**Lattice parameter a and minimum direct gap of crystals of space group P6_3/m**

Here we have 6 crystals of space group P6_3/m, and for each one the table lists the lattice parameter a and minimum direct gap, which we calculated with PBEsol in the unnamed code.

```
crystal   a (Å)  minimum direct gap (eV)
Ba4Ta2O9   6.05                      4.1
AcCl3      7.60                      5.0
Si3N4      7.62                      4.4
AcBr3      8.05                      4.0
Ge3N4      8.06                      2.1
Si3As3N    9.22                      1.2
```

For minimum direct gap, the two ends are AcCl3 at 5.0 eV and Si3As3N at 1.2 eV. If you sort by lattice parameter a, the minimum direct gap mostly goes down, so a larger lattice parameter a tends to come with a smaller minimum direct gap. Not every crystal fits, though. AcCl3 has a lattice parameter a of 7.60 Å against 6.05 Å for Ba4Ta2O9, but its minimum direct gap, at 5.0 eV, is larger than the 4.1 eV of Ba4Ta2O9. For AcBr3 and Ge3N4 the lattice parameter a hardly differs (8.05 Å and 8.06 Å), while the minimum direct gap clearly does (4.0 eV and 2.1 eV). Take the 3 crystals that contain nitrogen. Their mean minimum direct gap is 2.6 eV. For the remaining crystals it's 4.4 eV.